For 11 crystals of four elements, the table gives the effective electron mass and minimum direct gap. These are calculated values, obtained with PBE+U in GPAW. The structures used here come from an earlier relaxation with PBEsol. The mean atomic mass is not a result of the calculations. It follows directly from the formula.

```
crystal              electron mass (mₑ)  mean atomic mass (u)  minimum direct gap (eV)
Mg3ZnSi2O8 (Pmc2_1)               0.388                    23                     4.22
AlGaCu2O4 (P-3m1)                 0.493                    36                     2.90
CsNaNiF6 (F-43m)                  3.363                    37                     2.61
CsKNiF6 (F-43m)                   3.621                    38                     2.63
KNa2TlF6 (Fm-3m)                  0.651                    40                     3.78
Li2TaSbO6 (R-3)                   0.643                    41                     3.50
ScInCu2O4 (C2/m)                  0.482                    44                     1.61
GaInCu2O4 (P2/m)                  0.410                    47                     0.91
LiTa2AgO6 (R3)                    0.879                    57                     2.22
ScAlBi2O6 (R3)                    0.551                    59                     2.98
Ta2CuAgO6 (R32)                   0.645                    63                     1.48
```

Across the table, the mean atomic mass does not follow the effective electron mass in any obvious way.